Calculations with r2SCAN in the unnamed code provided the outward shift of the neighbours and maximum gap near the Fermi level of the 13 point defects in crystals that contain barium in the table.

```
crystal	crystal structure	defect	mean outward shift of neighbours (Å)	max. gap near the Fermi level (eV)
KBa4Sb3O	I4/mcm	O vacancy, cell of 35 atoms	0.31	0.8
Ba4Cu2S3O3	Cm	Ba vacancy (site 4 of 4), cell of 35 atoms	0.30	0.5
Ba2TaBiO6	R-3	Bi-on-Ta antisite, cell of 40 atoms	0.12	0.3
Ba2TiSnO6	Amm2	Sn-on-Ti antisite, cell of 40 atoms	0.10	2.9
Ba2CaMoO6	I4/m	Ba vacancy, cell of 29 atoms	0.10	1.9
Ba3Zr2O7	I4/mmm	O vacancy (site 3 of 3), cell of 23 atoms	0.10	2.7
Ba2AlSbO6	P4/mmm	O vacancy (next to 1 Al and 1 Sb), cell of 29 atoms	0.09	2.0
Ba2MnMoO6	Fm-3m	Ba vacancy, cell of 29 atoms	0.05	0.7
Ba4Zr3SnO12	P4/mmm	O vacancy (site 2 of 5), cell of 39 atoms	0.01	2.6
Ba2ZrTiO6	Fm-3m	Ti-on-Zr antisite, cell of 40 atoms	-0.08	2.9
Ba2LaTaO6	Pmm2	La-on-Ba antisite, cell of 30 atoms	-0.15	2.6
BaSnP2O8	C2/m	O vacancy (site 2 of 3), cell of 35 atoms	-0.26	4.1
BaO2	Pnma	O vacancy (site 2 of 2), cell of 23 atoms	-0.29	3.9
```

The largest maximum gap near the Fermi level in the table is found for the O vacancy in BaSnP2O8, with 4.1 eV. The smallest maximum gap near the Fermi level is that of the Bi-on-Ta antisite in Ba2TaBiO6, with 0.3 eV. For most pairs of crystals in the table, the one with the larger maximum gap near the Fermi level has the smaller outward shift of the neighbours. The Sn-on-Ti antisite in Ba2TiSnO6 and the Ba vacancy in Ba2MnMoO6 do not follow this trend. The Sn-on-Ti antisite in Ba2TiSnO6 has the larger maximum gap near the Fermi level (2.9 eV against 0.7 eV), but its outward shift of the neighbours is larger (0.10 Å against 0.05 Å). Likewise, the maximum gap near the Fermi level of the O vacancy in KBa4Sb3O (0.8 eV) is larger than that of the Bi-on-Ta antisite in Ba2TaBiO6 (0.3 eV), while the outward shift of the neighbours of the O vacancy in KBa4Sb3O (0.31 Å) is larger than that of the Bi-on-Ta antisite in Ba2TaBiO6 (0.12 Å). Grouping the table by whether the crystals contain tin gives a mean maximum gap near the Fermi level of 3.2 eV for those 3 crystals and 1.8 eV for the others.